## Calculated density and volume per atom of crystals of two elements

The table below gives the density and volume per atom of 14 crystals of two elements. I calculated all values with PBEsol in VASP 6.6.1.

| crystal | structure | density (g/cm³) | volume per atom (Å³) |
|---|---|---|---|
| TiSi2 | Cmcm | 4.14 | 13.9 |
| MnPd | CsCl type | 9.47 | 14.2 |
| PdPt | R-3m | 17.01 | 14.7 |
| PbS | rock salt | 7.72 | 25.7 |
| Mo2C | Pbcn | 9.24 | 12.2 |
| NbTe4 | P4/mcc | 7.01 | 28.6 |
| BiS2 | rutile | 5.61 | 26.9 |
| SiO2 | P4_12_12 | 2.26 | 14.7 |
| SiGe | Pmma | 3.93 | 21.3 |
| TiAu | CsCl type | 12.21 | 16.6 |
| MoTe2 | Pmn2_1 | 7.83 | 24.8 |
| TiO | P4/mmm | 3.35 | 15.8 |
| NiSi | Pmmn | 6.38 | 11.3 |
| Ga2Cu | P1 | 7.48 | 15.0 |

The volume per atom is largest for NbTe4 and smallest for NiSi, with values of 28.6 Å³ and 11.3 Å³. No clear trend links the densities in the table to the volumes per atom. The density of a crystal equals its mean atomic mass divided by its volume per atom. With the mass in u and the volume in Å³, multiplying by 1.6605 gives the density in g/cm³.